The table lists minimum direct gap and maximum zone-centre phonon frequency without LO shift for 11 crystals of three elements. We compute every value with r2SCAN+D3(BJ), running the unnamed code.

| crystal | minimum direct gap (eV) | max. phonon at Γ, no LO shift (cm⁻¹) |
|---|---|---|
| TaBO4 (I4_1/amd) | 4.1 | 1011.46 |
| H3C4S (P2_1/c) | 2.8 | 3245.63 |
| Al4GaP5 (R3m) | 2.7 | 487.70 |
| AlAgO2 (P3m1) | 2.4 | 690.50 |
| GaInO3 (Cmc2_1) | 2.3 | 725.24 |
| NbBr3O (C2/m) | 1.8 | 790.18 |
| Sn3SeS5 (R3) | 1.7 | 335.99 |
| SnSeS (P-3m1) | 1.6 | 333.23 |
| BaCu2O2 (I4_1/amd) | 1.6 | 616.03 |
| Al4GaSb5 (R3m) | 1.1 | 335.88 |
| Au5HCl4 (I4/mmm) | 0.2 | 225.81 |

Minimum direct gap and maximum zone-centre phonon frequency without LO shift tend to move together here: a larger minimum direct gap usually comes with a higher maximum zone-centre phonon frequency without LO shift. Compare Al4GaP5 with NbBr3O. With 2.7 eV against 1.8 eV, Al4GaP5 has the larger minimum direct gap, yet its maximum zone-centre phonon frequency without LO shift of 487.70 cm⁻¹ comes out lower than the 790.18 cm⁻¹ we find for NbBr3O. The maximum zone-centre phonon frequency without LO shift runs from 225.81 cm⁻¹ for Au5HCl4 up to 3245.63 cm⁻¹ for H3C4S.